The table below lists refractive index and Poisson's ratio for 6 crystals that contain rubidium, calculated with PBE in VASP. Unlike the other columns, mean atomic mass follows from the formula alone.

```json
[
  {"crystal": "RbTaO3 (P4mm)", "long-wavelength refractive index": 2.245, "Poisson's ratio": 0.199, "mean atomic mass (u)": 62.9},
  {"crystal": "RbMg2AgF6 (P4/mmm)", "long-wavelength refractive index": 1.552, "Poisson's ratio": 0.282, "mean atomic mass (u)": 35.6},
  {"crystal": "Rb3BrCl2 (P-3m1)", "long-wavelength refractive index": 1.630, "Poisson's ratio": 0.295, "mean atomic mass (u)": 67.9},
  {"crystal": "RbKSr2Cl6 (Cmmm)", "long-wavelength refractive index": 1.570, "Poisson's ratio": 0.306, "mean atomic mass (u)": 51.3},
  {"crystal": "CsRbClF (P4mm)", "long-wavelength refractive index": 1.476, "Poisson's ratio": 0.313, "mean atomic mass (u)": 68.2},
  {"crystal": "CsRbGeF6 (F-43m)", "long-wavelength refractive index": 1.406, "Poisson's ratio": 0.321, "mean atomic mass (u)": 45.0}
]
```

Refractive index and Poisson's ratio tend to move in opposite directions: where refractive index is higher, Poisson's ratio is usually lower. Compare Rb3BrCl2 and RbMg2AgF6: Rb3BrCl2 has the higher refractive index (1.630, 1.552), yet its Poisson's ratio of 0.295 is higher than that of RbMg2AgF6, 0.282. The 3 entries that contain fluorine have an average Poisson's ratio of 0.305, compared with 0.267 for all other entries.